Calculated values of density of states near the Fermi level and work function for 17 films with (0001) faces follow. Method: r2SCAN. Program: VASP. The structures used here are those relaxed with PBEsol.

```
crystal	crystal structure	film	DOS within 0.2 eV of the Fermi level (states/eV per atom)	work function (eV)
Tb(0001)	hcp	5.6 Å	2.08	3.748
Lu3Hf2(0001)	–	13 Å, Hf at the surface	2.00	4.146
Zr(0001)	hcp	10.2 Å	1.44	4.310
Ni(0001)	hcp	6.0 Å	1.30	4.911
La(0001)	P6_3/mmc	5.9 Å	1.24	3.351
PtIr3(0001)	P6_3/mmc	4.5 Å	1.19	5.486
Ru3Mo(0001)	P6_3/mmc	4.3 Å	1.08	4.863
Ru(0001)	–	13 Å, Ru at the surface	0.95	5.032
PtRu2(0001)	–	13 Å, Pt at the surface	0.91	5.483
Zr3N2(0001)	R-3c	10.4 Å	0.67	4.521
TaSi2(0001)	P6_422	10.9 Å	0.66	4.169
TaMo4(0001)	–	14 Å, Mo at the surface	0.66	3.968
NbSi2(0001)	P6_222	4.4 Å	0.65	4.269
InC(0001)	P6_3/mmc	12.5 Å	0.34	4.474
YAl3(0001)	P6_3/mmc	4.6 Å	0.34	3.657
Cu(0001)	–	10 Å, Cu at the surface	0.34	4.853
Cd(0001)	hcp	13.2 Å	0.20	3.922
```

The work function and the density of states near the Fermi level show no clear relation in this table.